Crystals of space group Immm that contain nitrogen: lattice parameter b and mean nearest-neighbour distance

For 13 crystals of space group Immm that contain nitrogen we calculated the lattice parameter b and mean nearest-neighbour distance with PET-MAD-S 1.6, running UPET 0.3.1, and the results are summarised below.

```
crystal,b (Å),mean nearest-neighbour distance (Å)
Ti3CN2,4.27,2.1282
Sc4InN5,4.52,2.2371
ZrMo4N5,4.24,2.1426
Hf3CN2,4.56,2.2715
Y2Sc2InN5,4.71,2.3045
YAl4N5,4.41,2.0228
Sc2Al2InN5,4.44,2.1112
Ti2NbCN2,4.33,2.1477
Zr2NbN3,4.54,2.2641
Zr3CN2,4.63,2.3063
Zr2NbCN2,4.53,2.2650
ZrNb4N5,4.41,2.2035
Ti3V2N5,4.18,2.0867
```

Of these crystals, Zr3CN2 has the largest mean nearest-neighbour distance, at 2.3063 Å, whilst YAl4N5 has the smallest mean nearest-neighbour distance, at 2.0228 Å. In most cases a crystal with a larger lattice parameter b also has a larger mean nearest-neighbour distance. The tendency does not hold for YAl4N5 against ZrMo4N5: the lattice parameter b is larger for YAl4N5 (4.41 Å against 4.24 Å), whereas its mean nearest-neighbour distance is smaller (2.0228 Å against 2.1426 Å). The mean nearest-neighbour distance along Ti3CN2 2.1282 Å, Zr3CN2 2.3063 Å, Hf3CN2 2.2715 Å, in which only one element changes down its group, follows no single direction.